The following table gives calculated band gaps for 10 crystals of space group C2/m that contain oxygen. The calculations used PBE and were carried out in GPAW. The mean atomic mass in the table is not a calculated result. It follows directly from the formula.

| crystal | mean atomic mass (u) | band gap (eV) |
|---|---|---|
| TaFeO4 | 50.13 | 0.45 |
| VO2 | 27.65 | 0.00 |
| TaNO | 70.32 | 2.22 |
| Lu2Si2O7 | 47.10 | 4.66 |
| Nb2Cu2O7 | 38.63 | 0.78 |
| NaCuO2 | 29.63 | 0.46 |
| V4Ag2O11 | 35.03 | 0.63 |
| Co2TeO | 65.37 | 0.00 |
| Ba2RuPbO6 | 67.89 | 0.00 |
| Hf3SnO8 | 65.18 | 2.64 |

No clear trend links band gap to mean atomic mass in this set of crystals.